Minimum direct gap and formation energy, computed for crystals of four elements

This table covers 9 crystals of four elements. Their minimum direct gap and formation energy were calculated with r2SCAN+rVV10 using the unnamed plane-wave code. The mean atomic mass is not a calculated result. It follows from the chemical formula.

```
crystal     structure  minimum direct gap (eV)  formation energy (eV/atom)  mean atomic mass (u)
BaHfAl2O6      P4/mmm                     3.01                       -3.21                    47
TaAlPb2O6       Fm-3m                     3.17                       -2.50                    72
ScPbSbBr2       P-6m2                     1.07                       -0.58                   107
HfTi2GeO8        Pmm2                     2.81                       -2.95                    40
H5C5SN3           P-1                     2.10                       -0.02                    10
Li2Nb2ZnO7     I4/mmm                     1.88                       -2.37                    31
GaInSeS2       Cmc2_1                     2.07                       -0.82                    66
Ba2NbAlO6       Fm-3m                     3.48                       -3.31                    49
K2TaNbO6        Fm-3m                     2.25                       -2.90                    45
```

Crystals with a larger minimum direct gap tend to have a lower formation energy. Against the trend, TaAlPb2O6 combines a larger minimum direct gap than HfTi2GeO8 (3.17 eV versus 2.81 eV) with a higher formation energy (-2.50 eV/atom versus -2.95 eV/atom). Of the crystals listed, Ba2NbAlO6 has the largest minimum direct gap, 3.48 eV, and ScPbSbBr2 the smallest, 1.07 eV.